Minimum optical phonon frequency and estimated Vickers hardness of crystals that contain nitrogen, calculated values

Listed in this table are 8 crystals that contain nitrogen, together with their minimum optical phonon frequency and estimated Vickers hardness. All values were calculated with PBEsol using VASP.

| crystal | min. optical phonon at Γ (cm⁻¹) | estimated Vickers hardness (GPa) |
|---|---|---|
| In4SbP2N (Pmm2) | 38.40 | 4 |
| GaIn3N4 (P-4m2) | 91.11 | 9 |
| AlN (R3m) | 136.54 | 18 |
| B3P2N (Cmc2_1) | 201.15 | 28 |
| Al2PN (P-4m2) | 210.12 | 9 |
| B2PN (R3m) | 289.28 | 28 |
| Si3N4 (Fd-3m) | 309.41 | 38 |
| AlB3N4 (P-43m) | 454.41 | 37 |

Of the crystals in the table, Si3N4 has the highest estimated Vickers hardness, at 38 GPa, and In4SbP2N the lowest, at 4 GPa. The estimated Vickers hardness generally increases with the minimum optical phonon frequency. Where the minimum optical phonon frequency is higher, the estimated Vickers hardness is for the most part higher too. An exception is found in Al2PN and AlN. The minimum optical phonon frequency of Al2PN is higher (210.12 cm⁻¹ against 136.54 cm⁻¹), but its estimated Vickers hardness, at 9 GPa, is lower than that of AlN, at 18 GPa. Averaged over the 3 crystals that contain boron, the estimated Vickers hardness amounts to 31 GPa. For the others, the average is 16 GPa.